Films that contain indium, calculated band gap and ionisation energy

For 8 films that contain indium, band gap and ionisation energy were calculated with PBE using GPAW. The results are listed below. Crystal structures were relaxed beforehand with PBEsol.

| crystal | crystal structure | film | band gap (eV) | ionisation energy (eV) |
|---|---|---|---|---|
| MgTiIn2N4(11-20) | P-6m2 | 8.8 Å | 0.4 | 4.40 |
| CsInTe3(010) | P2_1/c | 13.3 Å | 1.2 | 4.22 |
| GaInSb2(11-20) | P3m1 | 11.1 Å | 0.9 | 4.49 |
| Al2InP3(11-20) | P3m1 | 7.9 Å | 1.4 | 5.50 |
| Al2GaInP4(010) | Cm | 9.8 Å | 1.0 | 5.50 |
| GaInP2(100) | Pmn2_1 | 4.0 Å | 2.0 | 5.70 |
| In2Ge2O7(110) | C2/m | 5.2 Å | 1.6 | 7.26 |
| InSb(10-10) | wurtzite | 12.0 Å | 0.7 | 4.38 |

In most pairs of crystals, the one with the higher ionisation energy also has the larger band gap. MgTiIn2N4(11-20) and CsInTe3(010) do not fit this pattern. Ionisation energy is higher for MgTiIn2N4(11-20) (4.40 eV against 4.22 eV), while its band gap is smaller (0.4 eV against 1.2 eV). In2Ge2O7(110) has the highest ionisation energy, 7.26 eV, and CsInTe3(010) the lowest, 4.22 eV.